Point defects in crystals that contain manganese: computed maximum atomic spin moment and density of states near the Fermi level

In the following table, 10 point defects in crystals that contain manganese are compared by their maximum atomic spin moment and density of states near the Fermi level, each value calculated with LDA in GPAW 26.7.0. Structural relaxation had already been done with PBEsol, and the calculations use those structures.

```
crystal    crystal structure                             defect  max. spin moment of an atom (μB)  DOS within 0.4 eV of the Fermi level (states/eV per atom)
MnInH3                   R3m                             25% Fe                             0.748                                                        0.4
MnAlIn                  Fmmm                             25% Ge                             1.456                                                        0.7
MnB2                  P6/mmm   H interstitial, cell of 25 atoms                             2.000                                                        0.4
Mn3Si                  Fm-3m                           16.7% Co                             2.062                                                        0.8
Mn2Co21B6              Fm-3m  Mn interstitial, cell of 30 atoms                             2.146                                                        1.1
MnFe2Ni9              P4/mmm                           11.1% Li                             3.034                                                        0.9
MnCo2Sn              Heusler                             25% Ga                             3.077                                                        0.6
MnNi2Sn              Heusler                             25% In                             3.273                                                        0.7
MnPtSn          half-Heusler                             25% Ir                             3.324                                                        0.7
Li2MnFeO4               Pmm2                             25% Mg                             3.629                                                        0.4
```

With 3.629 μB, Li2MnFeO4 with 25% Mg shows the largest maximum atomic spin moment of the set, whereas MnInH3 with 25% Fe, at 0.748 μB, shows the smallest maximum atomic spin moment. Here, maximum atomic spin moment and density of states near the Fermi level vary without any clear connection between them. MnFe2Ni9 with 11.1% Li and MnCo2Sn with 25% Ga have nearly the same maximum atomic spin moment, 3.034 μB and 3.077 μB, but clearly different density of states near the Fermi level, 0.9 states/eV per atom and 0.6 states/eV per atom. Taken on their own, the 3 crystals that contain tin give a mean maximum atomic spin moment of 3.225 μB, against 2.154 μB for the rest.